# Table of band gaps, crystals of space group I-4

Calculation setup: G0W0@PBEsol, code VASP. The table gives band gaps for 7 crystals of space group I-4. All calculations use structures relaxed previously with r2SCAN. Mean atomic mass is fixed by composition and is listed for reference, not as a result. Keep in mind that a calculation like this says nothing about whether each crystal can actually be made, and some are purely hypothetical.

```
crystal	mean atomic mass (u)	band gap (eV)
BPO4	18	10.61
VBO4	21	5.31
BAsO4	25	7.69
AgSiBO4	30	4.93
AgGeBO4	36	3.95
AgSnBO4	43	2.43
Si9Pb	46	0.83
```

Of all entries, BPO4 has the largest band gap, at 10.61 eV. Si9Pb has the smallest, at 0.83 eV. Sorting by mean atomic mass roughly reverses the order by band gap, with a higher mean atomic mass usually meaning a smaller band gap. Compare BAsO4 with VBO4: mean atomic mass 25 u against 21 u, so BAsO4 has the higher mean atomic mass. Its band gap, 7.69 eV, is still larger than the 5.31 eV of VBO4.